The table below lists the formation energy and volume per atom of 11 crystals that contain nickel, calculated with MACE-MPA-0 in MACE 0.3.16. Unlike the other columns, the mean atomic mass is not computed but simply read off from the formula.

| crystal | formation energy (eV/atom) | volume per atom (Å³) | mean atomic mass (u) |
|---|---|---|---|
| Fe3Ni3AsP2 (Pm) | -0.39 | 11.4 | 53.4 |
| AlCo2Ni (P-6m2) | -0.07 | 11.6 | 50.9 |
| V6FeNi (Pm-3) | -0.17 | 12.3 | 52.5 |
| Ni2Si (antifluorite) | -0.40 | 12.6 | 48.5 |
| HfCoNi2Si4 (Pm) | -0.47 | 13.2 | 58.4 |
| CdNi2Au2Ge (P-6m2) | 0.03 | 15.7 | 116.1 |
| Zr2V3Ni (R-3m) | -0.10 | 16.1 | 65.7 |
| Hf4Ni4Si3Ge (P-43m) | -0.76 | 16.2 | 92.1 |
| CaNiAuP2 (I-4m2) | -0.55 | 16.8 | 71.5 |
| NiSn2 (P-3m1) | -0.04 | 21.1 | 98.7 |
| La2NiS4 (I4/mmm) | -1.54 | 22.7 | 66.4 |

- Of all the crystals listed, La2NiS4 comes out with the largest volume per atom (22.7 Å³), while Fe3Ni3AsP2 has the smallest (11.4 Å³).
- In general, where the volume per atom is larger, the mean atomic mass is higher too, with some exceptions.
- La2NiS4 does not fit this tendency. Its volume per atom is larger than that of CdNi2Au2Ge (22.7 Å³ against 15.7 Å³), yet its mean atomic mass is lower (66.4 u against 116.1 u).
- Likewise, Ni2Si does not follow the pattern relative to Fe3Ni3AsP2. Its volume per atom is larger (12.6 Å³, compared with 11.4 Å³ for Fe3Ni3AsP2), and yet its mean atomic mass of 48.5 u is lower than the value of 53.4 u for Fe3Ni3AsP2.